Calculated change in volume per atom, distance to the site's neighbours and maximum gap near the Fermi level for antimony-doped crystals

This data set lists the change in volume per atom, distance to the site's neighbours and maximum gap near the Fermi level of 14 antimony-doped crystals, all calculated with LDA in VASP.

\begin{tabular}{lrrrrr}
\hline
crystal & crystal structure & defect & change in volume (\%) & mean distance to neighbours (Å) & max. gap near the Fermi level (eV) \\
\hline
Al6As5P & Cm & Sb-doped, cell of 24 atoms & 2.2 & 2.57 & 1.0 \\
SiGe & Pmma & Sb-doped, cell of 32 atoms & 1.6 & 2.60 & 0.3 \\
Mg2PtO4 & Imma & Sb-doped, cell of 28 atoms & 4.3 & 2.10 & 0.4 \\
Mg2ZnO3 & P-3m1 & Sb-doped, +1.2\% biaxial strain in the (0001) plane, cell of 24 atoms & 4.3 & 2.26 & 1.4 \\
SnSiO4 & Pc & Sb-doped, cell of 24 atoms & 4.0 & 1.92 & 2.1 \\
ZrSnO4 & Cmmm & Sb-doped, cell of 24 atoms & 0.9 & 2.08 & 1.6 \\
WMoS4 & P-6m2 & Sb-doped, cell of 24 atoms & 3.4 & 2.51 & 0.5 \\
SiO2 & P3\_221 & Sb-doped, cell of 27 atoms & 6.5 & 1.96 & 3.4 \\
BeCdSeS & R3m & Sb-doped, cell of 28 atoms & 2.4 & 2.32 & 1.2 \\
Si & diamond & Sb-doped, cell of 32 atoms & 1.4 & 2.56 & 0.4 \\
Si2GeO6 & C2 & Sb-doped, cell of 36 atoms & 3.7 & 1.96 & 2.5 \\
MgZnO2 & P3m1 & Sb-doped, cell of 36 atoms & 3.6 & 2.19 & 1.4 \\
SiC & zinc blende & Sb-doped, cell of 54 atoms & 1.6 & 2.06 & 1.3 \\
SiGeO4 & P-42\_1m & Sb-doped, cell of 24 atoms & 5.7 & 2.04 & 2.0 \\
\hline
\end{tabular}

- Looking at the maximum gap near the Fermi level and the distance to the site's neighbours side by side, one tends to fall as the other rises.
- Sb-doped BeCdSeS and Sb-doped Mg2PtO4 go against this tendency. The maximum gap near the Fermi level of Sb-doped BeCdSeS (1.2 eV) is larger than that of Sb-doped Mg2PtO4 (0.4 eV), yet its distance to the site's neighbours (2.32 Å) is larger than the distance to the site's neighbours of Sb-doped Mg2PtO4 (2.10 Å).
- The largest maximum gap near the Fermi level in the table belongs to Sb-doped SiO2, at 3.4 eV. The smallest belongs to Sb-doped SiGe, at 0.3 eV.
- The mean maximum gap near the Fermi level is 1.9 eV for the 8 crystals that contain oxygen and 0.8 eV for all the others.